### Calculated change in volume per atom and distance to the site's neighbours across point defects in crystals that contain arsenic

For 19 point defects in crystals that contain arsenic, the change in volume per atom and distance to the site's neighbours listed here were calculated with SevenNet-0, using SevenNet.

| crystal | crystal structure | defect | change in volume (%) | mean distance to neighbours (Å) |
|---|---|---|---|---|
| In3Sb2As | Imm2 | Si-doped, +2.25% biaxial strain in the (001) plane, cell of 30 atoms | -1.27 | 2.6391 |
| InAs | wurtzite | Ga-doped, cell of 36 atoms | -1.16 | 2.5282 |
| Ca2AsH | P4/mmm | P-doped, cell of 32 atoms | -0.70 | 3.0239 |
| Al4As3P | P-43m | 16.7% Sn | 2.44 | 2.6081 |
| Ga2InAs3 | Imm2 | Si-doped, cell of 30 atoms | -0.17 | 2.4858 |
| Al4GaInAs6 | C222 | Sb-doped, cell of 24 atoms | 1.97 | 2.6491 |
| Al4SbAsP2 | P-42m | Ge-doped, cell of 32 atoms | 0.92 | 2.4744 |
| Nb6AlAs | Pm-3 | Ge-doped, cell of 32 atoms | -0.08 | 2.9148 |
| FeAsS | P2_1/c | Sn-doped, cell of 36 atoms | 1.32 | 2.5229 |
| Al4Ga2As3P3 | Pm | Sn-doped, cell of 24 atoms | 1.28 | 2.5959 |
| TaAs | I4_1md | Sn-doped, cell of 36 atoms | 0.95 | 2.7707 |
| Al3AsP2 | Cm | Se-doped, cell of 24 atoms | -0.42 | 2.5045 |
| In8AsN7 | Cm | 12.5% Zn | 2.93 | 2.3538 |
| AlAs | wurtzite | Se-doped, cell of 36 atoms | -0.20 | 2.5178 |
| Cd2As2O7 | C2/m | N-doped, cell of 33 atoms | 0.14 | 1.7756 |
| Al4SbAs3 | Amm2 | 16.7% Ge | -0.85 | 2.4578 |
| Ga2AsP | C2 | Ge-doped, cell of 36 atoms | 0.74 | 2.4470 |
| In2SbAs | P3m1 | 25% Zn | -6.71 | 2.6205 |
| GaAlAs2 | Cm | Ge-doped, cell of 36 atoms | 0.20 | 2.5149 |

Of the crystals listed, In8AsN7 with 12.5% Zn has the largest change in volume per atom, 2.93 %, and In2SbAs with 25% Zn the smallest, -6.71 %. No clear connection between the change in volume per atom and the distance to the site's neighbours appears in these data.